Formation energy and Debye temperature for a set of crystals of space group P6_3/mmc

The entries in the table are the formation energy and Debye temperature of 15 crystals of space group P6_3/mmc, computed with SevenNet-l3i5 in SevenNet 0.13.0. Calculations of this kind cannot tell us whether all of these crystals can actually be made, and some of them exist only on paper.

```
crystal    formation energy (eV/atom)  elastic Debye temperature (K)
Nb2Al3C4                        −0.32                          628.0
Ti3GaN2                         −1.45                          607.9
YGaO3                           −2.70                          500.6
VMn2                            −0.19                          479.8
MgNi2Si                         −0.47                          455.6
ScZn4InO7                       −1.83                          424.8
CdNi2Si                         −0.29                          350.1
Hf2SN2                          −1.82                          349.7
CoPdSi                          −0.44                          344.0
GaInCu2O5                       −1.11                          324.5
GaInCd2O5                       −1.37                          298.7
SrLiAl                          −0.06                          251.1
AlPt2                           −0.82                          182.4
GdAgPb                          −0.41                          168.2
NaLiSe2                         −0.83                          135.0
```

Knowing the Debye temperature of a crystal in this table tells us little about its formation energy. Hf2SN2 and CoPdSi have nearly the same Debye temperature (349.7 K and 344.0 K), but clearly different values of formation energy, −1.82 eV/atom and −0.44 eV/atom.